### Crystals of four elements: calculated minimum direct gap and effective electron mass

We calculated the minimum direct gap and effective electron mass for 12 crystals of four elements and collected the results in the table below. The method was LDA, and the program was GPAW 26.7.0 with local orbitals. Before these calculations, the crystal structures had been relaxed with r2SCAN. Unlike the other columns, the mean atomic mass needed no calculation. We worked it out from the formula.

| crystal | minimum direct gap (eV) | electron mass (mₑ) | mean atomic mass (u) |
|---|---|---|---|
| Ba2TlPCl2 (P-6m2) | 0.5 | 0.32 | 96.82 |
| Cd5HgSeS5 (Cm) | 0.4 | 0.06 | 83.49 |
| Cd5SnSeS5 (Cm) | 1.5 | 0.35 | 76.67 |
| Zn2AlAgSe4 (I-42m) | 0.9 | 0.09 | 72.69 |
| ZnCd5SeS5 (Cm) | 0.8 | 0.10 | 72.23 |
| MgCd5SeS5 (Cm) | 1.0 | 0.12 | 68.80 |
| BeCd5SeS5 (Cm) | 1.0 | 0.13 | 67.53 |
| MgBeGe2As4 (I-4) | 0.6 | 0.19 | 59.78 |
| MgBeSi2As4 (I-4) | 1.2 | 0.42 | 48.65 |
| ZrTiSn2O6 (P4/mmm) | 1.5 | 0.25 | 47.25 |
| WSi2GeO8 (P3m1) | 2.5 | 1.86 | 36.72 |
| Mg2SiGeO6 (Cc) | 3.5 | 0.42 | 24.53 |

- Next we compared the mean atomic mass with the minimum direct gap. Crystals with a higher mean atomic mass mostly had a smaller minimum direct gap, though not in every case.
- The trend did not hold for every pair. Cd5SnSeS5 had the higher mean atomic mass (76.67 u against 59.78 u), yet its minimum direct gap (1.5 eV) was larger than that of MgBeGe2As4 (0.6 eV).
- Averaged over the 3 crystals that contain oxygen, the minimum direct gap was 2.5 eV. Averaged over the others, it was 0.9 eV.